Using VASP with r2SCAN, the formation energy and band gap were calculated for 8 crystals of space group R-3c. The table below shows what came out. The mean atomic mass in the table comes from the formula of each crystal, not from the calculations.

```
crystal,formation energy (eV/atom),mean atomic mass (u),band gap (eV)
LaGaO3,-3.0151,51,4.389
SrZrO3,-3.6383,45,4.215
Cu2AgSn3,0.0699,99,0.000
GaBO3,-2.3720,26,4.986
AlBO3,-3.0023,17,6.852
LiBiSe3,-0.2812,91,0.000
Cu5W,0.3706,84,0.000
InBO3,-2.3136,35,3.572
```

Consider the series AlBO3 6.852 eV, GaBO3 4.986 eV, InBO3 3.572 eV. Only one element changes here, each time to the next one down the same group, and the band gap goes down at each step. There is a tendency in the table: where the mean atomic mass is higher, the band gap is usually smaller. It is a tendency, not a strict law, so some crystals may not follow it. LaGaO3 does not follow this pattern. Its mean atomic mass of 51 u is higher than the 35 u of InBO3, yet its band gap, 4.389 eV, is larger than that of InBO3 (3.572 eV). We can split the table into two groups. The 5 crystals that contain oxygen have an average band gap of 4.803 eV, and the other crystals average 0.000 eV.